Minimum direct gap and formation energy of crystals of space group P4/nmm

This table gathers calculated values of the minimum direct gap and formation energy for 8 crystals of space group P4/nmm. All of them come from PBEsol calculations run in the unnamed code.

| crystal | minimum direct gap (eV) | formation energy (eV/atom) |
|---|---|---|
| CaZnBiF | 0.25 | -1.61 |
| CaCdBiF | 0.31 | -1.61 |
| CaMgBiF | 0.82 | -1.76 |
| CsNaSe | 1.53 | -0.81 |
| KLaTiO4 | 2.56 | -3.07 |
| KLaHfO4 | 3.51 | -3.13 |
| KLaZrO4 | 3.55 | -3.10 |
| LaOF | 4.70 | -3.89 |

Across the table, crystals with a larger minimum direct gap mostly have a lower formation energy, although the link is not strict. A counterexample appears with CsNaSe and CaZnBiF: with 1.53 eV against 0.25 eV, CsNaSe has the larger minimum direct gap, and still its formation energy is higher, at -0.81 eV/atom compared with -1.61 eV/atom. Averaged over the 4 crystals that contain lanthanum, the minimum direct gap is 3.58 eV. For the rest of the table the mean is 0.73 eV.